The table below lists the substitution energy and maximum gap near the Fermi level of 12 silicon-doped crystals that contain nitrogen, as calculated with PBEsol in the unnamed plane-wave code.

```
crystal	crystal structure	defect	substitution energy (eV)	max. gap near the Fermi level (eV)
AlGa2In3N6	Cm	Si-doped, cell of 36 atoms	-0.79	0.7
GaInN2	Cm	Si-doped, cell of 36 atoms	-0.72	0.4
MgGa2GeN4	I-4	Si-doped, cell of 40 atoms	-0.31	2.0
Sc3Ga2InN6	Cm	Si-doped, cell of 24 atoms	-0.25	1.3
Li2PNO2	Cmc2_1	Si-doped, cell of 36 atoms	1.30	5.5
AlBN2	Pmc2_1	Si-doped, cell of 64 atoms	1.55	2.4
Sc4Al2GaInN8	P2/m	Si-doped, cell of 32 atoms	1.63	0.4
Al2GaInN4	Cm	Si-doped, cell of 32 atoms	1.75	1.4
GaAl3N4	Pm	Si-doped, cell of 32 atoms	2.64	3.4
TaNbAl2N4O2	P1	Si-doped, cell of 30 atoms	5.15	0.6
AlGa7N8	Cm	Si-doped, cell of 48 atoms	5.63	0.9
GaAlN2	P3m1	Si-doped, cell of 48 atoms	6.30	2.5
```

For the subset of 5 crystals that contain indium, the average maximum gap near the Fermi level amounts to 0.8 eV, whereas the other crystals give an average of 2.5 eV. Comparing the maximum gap near the Fermi level with the substitution energy across the table reveals no evident trend.

The defects are neutral, and their energies refer to atoms exchanged with the pure elements.